Calculated values only: transverse speed of sound, lattice parameter a and Poisson's ratio of 15 crystals with the rock-salt structure, obtained with MACE at the MACE-MPA-0 level.

```
crystal	transverse speed of sound (km/s)	a (Å)	Poisson's ratio
GaP	3.341	5.125	0.25
LiI	1.739	6.051	0.24
ScN	6.204	4.516	0.17
BaTe	1.953	7.083	0.25
SnS	2.055	5.859	0.34
LiBr	2.164	5.527	0.25
PaN	2.487	4.958	0.33
GeTe	2.294	6.009	0.23
MnS	2.767	5.117	0.24
SnN	2.808	4.906	0.33
InSe	1.633	5.961	0.30
NdSe	1.973	5.978	0.33
LaN	3.007	5.301	0.29
NiH	2.782	3.726	0.36
ScAs	3.414	5.491	0.23
```

Crystals with a higher transverse speed of sound mostly have a smaller lattice parameter a, though not in every case. ScAs and PaN go against this: ScAs has the higher transverse speed of sound (3.414 km/s against 2.487 km/s), yet its lattice parameter a is larger, 5.491 Å against 4.958 Å. Compare MnS and NiH. Their transverse speeds of sound almost match (2.767 km/s, 2.782 km/s), while their lattice parameters a differ clearly (5.117 Å, 3.726 Å). Between NiH (3.726 Å) and BaTe (7.083 Å) lies the whole spread of lattice parameter a in this table. Mean lattice parameter a: 4.920 Å for the 4 crystals that contain nitrogen, 5.630 Å for all others.